This table collects the calculated distance to the site's neighbours and change in volume per atom of 15 point defects in crystals that contain oxygen. VASP serves for all calculations, which use PBEsol.

```json
[
  {"crystal": "Cs2O", "crystal structure": "R-3m", "defect": "14.3% F, +2% biaxial strain in the (0001) plane", "mean distance to neighbours (Å)": 2.95, "change in volume (%)": 28.06},
  {"crystal": "MgAl2O4", "crystal structure": "R3m", "defect": "25% Ge", "mean distance to neighbours (Å)": 2.07, "change in volume (%)": 5.95},
  {"crystal": "HfSnO4", "crystal structure": "Pmn2_1", "defect": "6.25% N", "mean distance to neighbours (Å)": 2.13, "change in volume (%)": 0.75},
  {"crystal": "Ba2ZnWO6", "crystal structure": "Fm-3m", "defect": "Mo-doped, cell of 40 atoms", "mean distance to neighbours (Å)": 1.92, "change in volume (%)": -0.19},
  {"crystal": "MgZnCd2O4", "crystal structure": "Pm", "defect": "25% As", "mean distance to neighbours (Å)": 2.52, "change in volume (%)": 16.86},
  {"crystal": "MgZnO2", "crystal structure": "P4/mmm", "defect": "Sb-doped, cell of 32 atoms", "mean distance to neighbours (Å)": 2.28, "change in volume (%)": 6.01},
  {"crystal": "NaNO3", "crystal structure": "R-3c", "defect": "16.7% Cl", "mean distance to neighbours (Å)": 2.54, "change in volume (%)": 26.92},
  {"crystal": "MgZn2O3", "crystal structure": "P3m1", "defect": "16.7% N", "mean distance to neighbours (Å)": 2.00, "change in volume (%)": 0.16},
  {"crystal": "Zr2SiGeO8", "crystal structure": "P-4m2", "defect": "Al-doped, cell of 24 atoms", "mean distance to neighbours (Å)": 1.74, "change in volume (%)": -5.04},
  {"crystal": "HfSiGeSnO8", "crystal structure": "Imm2", "defect": "Sb-doped, cell of 48 atoms", "mean distance to neighbours (Å)": 2.08, "change in volume (%)": 0.83},
  {"crystal": "CsAgO", "crystal structure": "I4/mmm", "defect": "25% Pb", "mean distance to neighbours (Å)": 2.20, "change in volume (%)": 5.22},
  {"crystal": "HfO2", "crystal structure": "P4_2/nmc", "defect": "12.5% Si, +3% biaxial strain in the (001) plane", "mean distance to neighbours (Å)": 1.71, "change in volume (%)": -3.16},
  {"crystal": "SrO", "crystal structure": "rock salt", "defect": "Br-doped, cell of 32 atoms", "mean distance to neighbours (Å)": 2.83, "change in volume (%)": 4.03},
  {"crystal": "Ta3VO10", "crystal structure": "Amm2", "defect": "10% N", "mean distance to neighbours (Å)": 1.96, "change in volume (%)": 3.95},
  {"crystal": "Li2ZrMoO6", "crystal structure": "R3", "defect": "V-doped, cell of 40 atoms", "mean distance to neighbours (Å)": 1.90, "change in volume (%)": -1.52}
]
```

The largest change in volume per atom belongs to Cs2O with 14.3% F (28.06 %) and the smallest change in volume per atom to Al-doped Zr2SiGeO8 (-5.04 %). A larger change in volume per atom mostly goes with a larger distance to the site's neighbours in this set. One exception is Sb-doped MgZnO2: its change in volume per atom is larger than that of Br-doped SrO (6.01 % against 4.03 %), yet its distance to the site's neighbours is smaller (2.28 Å against 2.83 Å). Another exception involves HfSnO4 with 6.25% N and MgAl2O4 with 25% Ge. Here MgAl2O4 with 25% Ge shows the larger change in volume per atom, 5.95 % against 0.75 %, and nevertheless a smaller distance to the site's neighbours, 2.07 Å against 2.13 Å for HfSnO4 with 6.25% N.